Here we compare 10 films with (001) faces. For each, the table gives the net spin moment per atom and density of states near the Fermi level. These were calculated with WC, using FLEUR. The crystal structures were relaxed beforehand with PBE.

```
crystal        crystal structure                     film  net moment per atom (μB)  DOS within 0.2 eV of the Fermi level (states/eV per atom)
Sc2TiN3(001)                   –  14 Å, Ti at the surface                       0.0                                                        0.3
Sr2CrO4(001)              I4/mmm                   19.1 Å                       0.3                                                        0.4
CoCu2(001)                I4/mmm                   22.5 Å                       0.5                                                        0.9
Ni2Cu3Au(001)                  –  13 Å, Ni at the surface                       0.2                                                        1.0
NbNi2Mo(001)                   –  11 Å, Nb at the surface                       0.0                                                        1.2
Co(001)                      fcc                   14.1 Å                       1.7                                                        1.2
Fe(001)                      bcc                    8.5 Å                       2.6                                                        1.3
Ni2WMo(001)                    –   11 Å, W at the surface                       0.0                                                        1.5
LaCe2Te3(001)                  –  10 Å, Ce at the surface                       0.0                                                        4.0
TbN(001)               rock salt                    4.9 Å                       3.0                                                        4.2
```

The density of states near the Fermi level and the net spin moment per atom show no clear relation in this table. Among the crystals that contain nickel, 3 in all, the mean net spin moment per atom is 0.1 μB. Among the remaining ones it is 1.2 μB.